A table of mean nearest-neighbour distance and band gap for single layers

For each of 7 single layers, the table shows the mean nearest-neighbour distance and band gap. These are calculated values (PBEsol, VASP 6.6.1).

<table>
<tr><th>crystal</th><th>mean nearest-neighbour distance (Å)</th><th>band gap (eV)</th></tr>
<tr><td>W4Se7S</td><td>2.4810</td><td>1.653</td></tr>
<tr><td>AlBCO</td><td>1.7070</td><td>1.225</td></tr>
<tr><td>Hf4TeSe4S3</td><td>2.5931</td><td>0.342</td></tr>
<tr><td>CdGeSe2</td><td>2.5792</td><td>0.197</td></tr>
<tr><td>ZrVTe2Se2</td><td>2.6044</td><td>0.000</td></tr>
<tr><td>HfPbPBr</td><td>2.6327</td><td>0.000</td></tr>
<tr><td>Ta3NbAl4Te16</td><td>2.7571</td><td>0.000</td></tr>
</table>

As a rule, a larger band gap comes with a smaller mean nearest-neighbour distance here, with some exceptions. W4Se7S and AlBCO run the other way. The band gap of W4Se7S, at 1.653 eV, is larger than the 1.225 eV of AlBCO, yet the mean nearest-neighbour distance of W4Se7S is larger, at 2.4810 Å against 1.7070 Å.